### Volume per atom and density of crystals of space group C2/m

Using VASP with PBEsol, we computed the volume per atom and density of 11 crystals of space group C2/m. The results are listed in the table. No calculation was needed for the mean atomic mass, as it was obtained from the formula of each crystal.

```
crystal,volume per atom (Å³),density (g/cm³),mean atomic mass (u)
Na7LiO8,11.889,2.58,18.5
MgCr2NiO8,11.530,3.78,26.2
Si7Ge,21.715,2.57,33.7
Sc5Al2P7,17.634,3.33,35.4
Zr3SnO8,12.634,5.70,43.4
Ge6C5,11.567,6.47,45.1
BaSr3Li4P4,22.355,3.42,46.0
Ni7RuSi4,10.952,7.89,52.0
HfTiN2,10.428,10.13,63.6
TiTa2Nb2N5,10.289,10.74,66.6
Fe3Te4,19.293,8.34,96.8
```

The volume per atom ranged from 10.289 Å³ for TiTa2Nb2N5 to 22.355 Å³ for BaSr3Li4P4. Crystals with a larger volume per atom tended to have a lower density. The trend was broken by Fe3Te4 and MgCr2NiO8: although the volume per atom of Fe3Te4 (19.293 Å³) was larger than that of MgCr2NiO8 (11.530 Å³), its density (8.34 g/cm³) was higher than that of MgCr2NiO8 (3.78 g/cm³). Although Fe3Te4 had the larger volume per atom, it was denser than MgCr2NiO8 because its atoms were heavier on average, 96.8 u against 26.2 u. These calculations did not show whether all of these crystals can actually be made, and some of them exist only on paper.